### Crystals that contain barium: minimum direct gaps

Here we collect the minimum direct gaps of 10 crystals that contain barium. The values come from calculations with G0W0@PBE, run in VASP. A separate relaxation with PBEsol gave the crystal structures used here. The column for mean atomic mass does not come from the calculations. It is taken from the formula.

| crystal | structure | mean atomic mass (u) | minimum direct gap (eV) |
|---|---|---|---|
| BaZrHfPbO6 | Pmmm | 71 | 4.4 |
| BaSe3 | P-42_1m | 94 | 2.0 |
| Ba2ZrSnO6 | Fm-3m | 58 | 6.0 |
| BaS | P6_3/mmc | 85 | 4.0 |
| BaSrCl4 | P4/mmm | 61 | 7.5 |
| Ba2LaNbO6 | C2/m | 60 | 4.7 |
| Ba4Te3Se | Pm-3m | 126 | 2.5 |
| Ba2ZrHfO6 | P4/mmm | 64 | 4.9 |
| BaCl2 | P-62m | 69 | 6.7 |
| BaHf2PbO6 | Pmm2 | 80 | 4.6 |

The minimum direct gap tends to fall as the mean atomic mass rises. When the mean atomic mass is higher, the minimum direct gap is mostly smaller. BaCl2 and Ba2LaNbO6 go against this trend. BaCl2 has the higher mean atomic mass of the two, 69 u against 60 u. Yet its minimum direct gap is larger: 6.7 eV against 4.7 eV.